**Formation energy and net spin moment per atom across crystals of four elements, calculated values**

Below are the formation energy and net spin moment per atom for 10 crystals of four elements. All values come from PBE+D3(BJ) calculations that I ran in GPAW.

| crystal | structure | formation energy (eV/atom) | net moment per atom (μB) |
|---|---|---|---|
| VW3Se3S5 | P3m1 | -0.829 | 0.067 |
| V3ReSe2S6 | P3m1 | -0.789 | 0.141 |
| NbReMo2S8 | P3m1 | -0.904 | 0.035 |
| NbVSn2Te8 | P2/m | -0.170 | 0.154 |
| Ta2Re2SeS7 | P3m1 | -0.763 | 0.016 |
| V2TeSe2S | P3m1 | -0.652 | 0.294 |
| ReMo3Se4S4 | P-6m2 | -0.687 | 0.043 |
| VSbAs2I2 | P-6m2 | -0.099 | 0.160 |
| VFeTe2S2 | Cm | -0.469 | 0.141 |
| VSbAs2Cl2 | P3m1 | -0.223 | 0.122 |

The formation energy ranges from -0.904 eV/atom for NbReMo2S8 to -0.099 eV/atom for VSbAs2I2. Formation energy and net spin moment per atom broadly move together. Most crystals with a higher formation energy also have a larger net spin moment per atom. I find that NbVSn2Te8 and V2TeSe2S break the tendency. NbVSn2Te8 has the higher formation energy (-0.170 eV/atom to -0.652 eV/atom), while its net spin moment per atom, 0.154 μB, is smaller than that of V2TeSe2S, 0.294 μB.